**Mean nearest-neighbour distance, transverse speed of sound and shear modulus of crystals of two elements: calculated values**

The table lists the mean nearest-neighbour distance, transverse speed of sound and shear modulus of 8 crystals of two elements. I calculated all values with PET-OMat-S in UPET.

\begin{tabular}{lrrrr}
\hline
crystal & structure & mean nearest-neighbour distance (Å) & transverse speed of sound (km/s) & shear modulus (GPa) \\
\hline
CoRh & P3m1 & 2.525 & 3.2 & 110.65 \\
Li2S & Pnma & 2.428 & 3.2 & 18.36 \\
CoIr & P4/mmm & 2.595 & 3.0 & 146.66 \\
Sc4Te & P-42\_1c & 2.895 & 2.8 & 30.98 \\
LaRh5 & P6/mmm & 2.721 & 2.4 & 59.47 \\
ZnTe & wurtzite & 2.677 & 2.0 & 20.93 \\
ZrHf & R-3m & 3.179 & 1.9 & 33.86 \\
YSb & zinc blende & 3.012 & 0.8 & 2.40 \\
\hline
\end{tabular}

Where the transverse speed of sound is higher, the mean nearest-neighbour distance is mostly smaller. An exception to this is Sc4Te. Its transverse speed of sound (2.8 km/s) is higher than that of ZnTe (2.0 km/s), yet its mean nearest-neighbour distance (2.895 Å) is larger than the 2.677 Å of ZnTe.